Listed here are 7 crystals of space group P-6m2 together with their longitudinal speed of sound and density. All values were obtained from MACE-MPA-0 calculations carried out in MACE 0.3.16.

| crystal | longitudinal speed of sound (km/s) | density (g/cm³) |
|---|---|---|
| Sc3AlN4 | 8.5 | 3.583 |
| CaZnCu4 | 4.5 | 6.312 |
| YMn6Si3Ge2Sn | 5.7 | 6.709 |
| HfCo6Si3Ge3 | 6.3 | 8.424 |
| TaVBe2Ga2 | 5.9 | 8.464 |
| TaNb5N6 | 8.0 | 9.296 |
| Ta3Nb5N8 | 7.7 | 10.648 |

For the crystals listed, the longitudinal speed of sound varies without any clear dependence on the density. The 3 crystals that contain nitrogen have a mean longitudinal speed of sound of 8.1 km/s, compared with 5.6 km/s for the rest.